# Calculated effective electron mass, band gap and effective hole mass of crystals of space group Cc

Listed here are 11 crystals of space group Cc together with their effective electron mass, band gap and effective hole mass. The calculations used r2SCAN as implemented in GPAW 26.7.0. The mean atomic mass is not a calculated result. It follows from the formula.

| crystal | electron mass (mₑ) | band gap (eV) | hole mass (mₑ) | mean atomic mass (u) |
|---|---|---|---|---|
| TiRuO3 | 1.411 | 1.001 | 2.09 | 39.39 |
| Na4SnO3 | 1.348 | 2.143 | 1.94 | 32.33 |
| AgHgAsS3 | 0.623 | 1.509 | 1.00 | 79.93 |
| Si5GeN8 | 0.513 | 4.905 | 1.42 | 23.22 |
| AlAuSeS | 0.463 | 1.868 | 0.44 | 83.75 |
| Mg2GeSnO6 | 0.391 | 2.755 | 4.43 | 33.59 |
| ZnSiAsP | 0.349 | 1.432 | 0.24 | 49.84 |
| MgZn3O4 | 0.250 | 1.846 | 0.80 | 35.56 |
| AlAgSeS | 0.201 | 2.109 | 0.61 | 61.47 |
| AlCuSeS | 0.195 | 1.892 | 0.60 | 50.39 |
| Cu2SiSe3 | 0.120 | 0.681 | 0.29 | 65.35 |

The largest effective hole mass in the table belongs to Mg2GeSnO6, at 4.43 mₑ, and the smallest to ZnSiAsP, at 0.24 mₑ. As a rule, the entries with a larger effective electron mass are also those with a larger effective hole mass. Compare AgHgAsS3 with Mg2GeSnO6. AgHgAsS3 has the larger effective electron mass, 0.623 mₑ against 0.391 mₑ, and still its effective hole mass of 1.00 mₑ is smaller than the 4.43 mₑ of Mg2GeSnO6. Another case runs against the tendency. The effective electron mass of AlAuSeS (0.463 mₑ) is larger than that of MgZn3O4 (0.250 mₑ), whereas the effective hole mass of AlAuSeS (0.44 mₑ) is smaller than the effective hole mass of MgZn3O4 (0.80 mₑ). AlCuSeS 0.60 mₑ, AlAgSeS 0.61 mₑ, AlAuSeS 0.44 mₑ: one element steps down its group, yet the effective hole mass does not move steadily either way.